### Screening results: band gaps for crystals of space group Pnma

This table brings together the band gaps of 14 crystals of space group Pnma. The numbers come from calculations with LDA in GPAW. The crystal structures were relaxed beforehand with r2SCAN. Unlike the other columns, the mean atomic mass is taken straight from the formula.

| crystal | band gap (eV) | mean atomic mass (u) |
|---|---|---|
| GaInO3 | 1.74 | 47 |
| CaCl2 | 4.86 | 37 |
| CoSi | 0.00 | 44 |
| GaPO4 | 3.74 | 27 |
| GaAu | 0.00 | 133 |
| ZrPtSi | 0.00 | 105 |
| W3C | 0.00 | 141 |
| CaGaPt | 0.00 | 102 |
| CdTiO3 | 2.14 | 42 |
| InPO4 | 2.92 | 35 |
| NiSi | 0.00 | 43 |
| TlAgTe | 0.49 | 147 |
| LiTaO3 | 2.57 | 47 |
| AlGaO3 | 2.76 | 29 |

There is a general tendency for a larger band gap to come with a lower mean atomic mass, with some exceptions. Not every crystal fits, though. TlAgTe has a band gap of 0.49 eV against 0.00 eV for CoSi, but its mean atomic mass, at 147 u, is higher than the 44 u of CoSi. The 6 crystals that contain oxygen have a mean band gap of 2.65 eV, compared with 0.67 eV for the rest.